Crystals that contain arsenic, band gap and effective electron mass

Here are band gap and effective electron mass for 10 crystals that contain arsenic. All values come from GLLB-SC calculations run in GPAW. Before these calculations, all structures had been relaxed with PBEsol.

```json
[
  {"crystal": "B3BiSbAs", "structure": "P3m1", "band gap (eV)": 0.62, "electron mass (mₑ)": 0.2},
  {"crystal": "Al2SbAs", "structure": "Pmn2_1", "band gap (eV)": 1.56, "electron mass (mₑ)": 0.3},
  {"crystal": "B3AsP2", "structure": "I-4m2", "band gap (eV)": 1.59, "electron mass (mₑ)": 0.3},
  {"crystal": "B3AsP2", "structure": "Pmm2", "band gap (eV)": 1.64, "electron mass (mₑ)": 0.3},
  {"crystal": "AlGaAsP", "structure": "Pc", "band gap (eV)": 2.04, "electron mass (mₑ)": 0.1},
  {"crystal": "MgSiAs2", "structure": "I-42d", "band gap (eV)": 2.16, "electron mass (mₑ)": 0.4},
  {"crystal": "Ca2AsCl", "structure": "P3m1", "band gap (eV)": 3.58, "electron mass (mₑ)": 0.7},
  {"crystal": "NbAsO4", "structure": "Pna2_1", "band gap (eV)": 4.77, "electron mass (mₑ)": 2.6},
  {"crystal": "LiScAs2O7", "structure": "C2", "band gap (eV)": 6.53, "electron mass (mₑ)": 0.7},
  {"crystal": "Ca3AsPO8", "structure": "R3m", "band gap (eV)": 7.48, "electron mass (mₑ)": 0.6}
]
```

Of all crystals in the table, NbAsO4 has the largest effective electron mass (2.6 mₑ) and AlGaAsP the smallest effective electron mass (0.1 mₑ). Band gap and effective electron mass tend to go up together here: where the band gap is larger, the effective electron mass is mostly larger as well. Compare AlGaAsP with Al2SbAs: band gap is 2.04 eV and 1.56 eV, effective electron mass is 0.1 mₑ and 0.3 mₑ. So AlGaAsP has the larger band gap but the smaller effective electron mass. Ca3AsPO8 also goes against the trend when compared with NbAsO4. It has the larger band gap, 7.48 eV to 4.77 eV, and still its effective electron mass of 0.6 mₑ is smaller than the 2.6 mₑ found for NbAsO4. If we group the 3 crystals that contain oxygen on their own, their effective electron mass averages 1.3 mₑ. The others average 0.3 mₑ.